The 8 sheets that contain bismuth in the table below are compared by their minimum direct gap, electron affinity and ionisation energy, which were computed with VASP at the HSE06+D3(BJ) level. All calculations were done on structures that had previously been relaxed with PBE+D3(BJ).

<table>
<tr><th>crystal</th><th>form</th><th>minimum direct gap (eV)</th><th>electron affinity (eV)</th><th>ionisation energy (eV)</th></tr>
<tr><td>Bi2Se2S</td><td>parallel, Se over Se</td><td>1.30</td><td>4.9</td><td>6.1</td></tr>
<tr><td>BiI3</td><td>4 layers</td><td>3.07</td><td>3.8</td><td>6.9</td></tr>
<tr><td>Bi2Te3</td><td>3 layers</td><td>0.76</td><td>4.4</td><td>5.1</td></tr>
<tr><td>BiSbBr6</td><td>single layer</td><td>3.39</td><td>4.1</td><td>7.4</td></tr>
<tr><td>BiSbS3</td><td>2 layers</td><td>1.07</td><td>5.0</td><td>6.1</td></tr>
<tr><td>Bi3SbTe6</td><td>2 layers</td><td>0.82</td><td>4.3</td><td>5.1</td></tr>
<tr><td>BiSb3Te6</td><td>2 layers</td><td>0.69</td><td>4.2</td><td>4.9</td></tr>
<tr><td>Bi2S3</td><td>parallel, S over a deeper S</td><td>1.30</td><td>5.2</td><td>6.5</td></tr>
</table>

At 3.39 eV, the minimum direct gap of BiSbBr6 is the largest in the table, whereas BiSb3Te6 has the smallest minimum direct gap, with 0.69 eV. In most cases, the crystals with a larger minimum direct gap are also the ones whose ionisation energy is higher, so the two properties tend to rise together.